## Calculated maximum gap near the Fermi level, defect formation energy, maximum shift of a host atom and outward shift of the neighbours of phosphorus vacancies in crystals that contain phosphorus

Calculations with r2SCAN in VASP gave the maximum gap near the Fermi level, defect formation energy, maximum shift of a host atom and outward shift of the neighbours shown here for 7 phosphorus vacancies in crystals that contain phosphorus.

```json
[
  {"crystal": "Sr3P4", "crystal structure": "Fdd2", "defect": "P vacancy (7-fold site), cell of 27 atoms", "max. gap near the Fermi level (eV)": 1.07, "defect formation energy (eV)": 2.1, "max. shift of a host atom (Å)": 0.233, "mean outward shift of neighbours (Å)": -0.1},
  {"crystal": "Cd2AsP3", "crystal structure": "C2", "defect": "P vacancy (next to 2 P), cell of 23 atoms", "max. gap near the Fermi level (eV)": 0.99, "defect formation energy (eV)": 2.2, "max. shift of a host atom (Å)": 0.653, "mean outward shift of neighbours (Å)": -0.6},
  {"crystal": "In6AsP5", "crystal structure": "C222", "defect": "P vacancy (site 1 of 3), cell of 23 atoms", "max. gap near the Fermi level (eV)": 0.31, "defect formation energy (eV)": 2.8, "max. shift of a host atom (Å)": 0.650, "mean outward shift of neighbours (Å)": -0.2},
  {"crystal": "AlIn3P4", "crystal structure": "P-43m", "defect": "P vacancy, cell of 31 atoms", "max. gap near the Fermi level (eV)": 1.33, "defect formation energy (eV)": 3.4, "max. shift of a host atom (Å)": 0.454, "mean outward shift of neighbours (Å)": -0.1},
  {"crystal": "KNiPS4", "crystal structure": "P4_2/mnm", "defect": "P vacancy, cell of 27 atoms", "max. gap near the Fermi level (eV)": 0.47, "defect formation energy (eV)": 3.6, "max. shift of a host atom (Å)": 1.618, "mean outward shift of neighbours (Å)": -0.3},
  {"crystal": "Al2AsP", "crystal structure": "Pm", "defect": "P vacancy (site 1 of 3), cell of 23 atoms", "max. gap near the Fermi level (eV)": 0.68, "defect formation energy (eV)": 4.6, "max. shift of a host atom (Å)": 0.355, "mean outward shift of neighbours (Å)": -0.1},
  {"crystal": "Ca3PI3", "crystal structure": "I4_132", "defect": "P vacancy, cell of 27 atoms", "max. gap near the Fermi level (eV)": 1.31, "defect formation energy (eV)": 4.8, "max. shift of a host atom (Å)": 0.099, "mean outward shift of neighbours (Å)": 0.1}
]
```

Of all entries, the P vacancy in Ca3PI3 has the largest outward shift of the neighbours, 0.1 Å, and the P vacancy in Cd2AsP3 the smallest outward shift of the neighbours, -0.6 Å. The table shows a tendency for the outward shift of the neighbours to be smaller in crystals whose maximum shift of a host atom is larger. Against the trend, the P vacancy in KNiPS4, although its maximum shift of a host atom (1.618 Å) is larger than that of the P vacancy in Cd2AsP3 (0.653 Å), has an outward shift of the neighbours of -0.3 Å, which is larger than the -0.6 Å of the P vacancy in Cd2AsP3. Mean outward shift of the neighbours: -0.3 Å for the 3 crystals that contain arsenic, -0.1 Å for the rest. The defects considered carry no charge. Atoms added or removed are exchanged with the pure elements.